### Calculated Poisson's ratio and mean nearest-neighbour distance of crystals that contain antimony

The Poisson's ratio and mean nearest-neighbour distance of 17 crystals that contain antimony are shown below. They were computed with VASP at the PBEsol level.

```
crystal       structure  Poisson's ratio  mean nearest-neighbour distance (Å)
Al2Ga2SbAs3       P-4m2            0.260                               2.4928
BaLiSb            P-6m2            0.222                               3.0394
Cd2Sb2O7          Fd-3m            0.284                               2.0513
Al3GaSb4             Pm            0.272                               2.6585
B6Sb5As              Cm            0.178                               2.1798
B6Sb5P             P31m            0.173                               2.1256
SnSb          rock salt            0.293                               3.0448
Cs2AgSbCl6        Fm-3m            0.345                               2.8587
Pd7Sb             Fm-3m            0.393                               2.7772
TlCdSbS             R3m            0.351                               2.6723
Al3Sb2P            Imm2            0.275                               2.4749
InSb          rock salt            0.393                               3.0188
LaSb          rock salt            0.271                               3.2251
AlGaSbAs     I2_12_12_1            0.261                               2.5133
Na6BiSb           P-6m2            0.242                               3.1206
Al2BSb2As         I-4m2            0.264                               2.4062
CsCdSb           P4/nmm            0.271                               3.2166
```

SnSb and InSb have nearly the same mean nearest-neighbour distance, 3.0448 Å and 3.0188 Å. Their Poisson's ratio differs clearly, at 0.293 and 0.393. In this table, the mean nearest-neighbour distance and the Poisson's ratio show no clear relation.